Grüneisen parameter, linear thermal expansion coefficient at 300 K and lattice parameter a of crystals of the WC type

The table lists the Grüneisen parameter, linear thermal expansion coefficient at 300 K and lattice parameter a of 13 crystals of the WC type. All values were calculated with PBEsol in VASP.

```
crystal  Grüneisen parameter at 300 K  linear thermal expansion at 300 K (×10⁻⁶/K)  a (Å)
TaN                               1.5                                         4.10   2.93
WSi                               1.2                                         4.38   3.11
WB                                1.7                                         5.42   2.95
IrRu                              2.3                                         5.90   2.71
TaC                               2.0                                         6.43   3.03
HfS                               1.5                                         6.61   3.35
HfSe                              1.5                                         7.64   3.47
TiS                               1.5                                         7.77   3.22
TiSe                              1.5                                         9.25   3.37
CuRu                              2.3                                        10.31   2.61
CuPt                              2.4                                        10.40   2.69
LiPt                              1.6                                        12.03   2.71
CdPt                              2.7                                        13.56   2.91
```

The Grüneisen parameter and the lattice parameter a tend to move in opposite directions. A larger Grüneisen parameter mostly goes with a smaller lattice parameter a. The tendency does not hold for HfSe and WSi. The Grüneisen parameter of HfSe is larger (1.5, against 1.2 for WSi). Its lattice parameter a is larger (3.47 Å, against 3.11 Å). The 3 crystals that contain platinum have a mean lattice parameter a of 2.77 Å. The others have a mean of 3.08 Å. The largest value of the lattice parameter a is 3.47 Å, for HfSe. The smallest is 2.61 Å, for CuRu.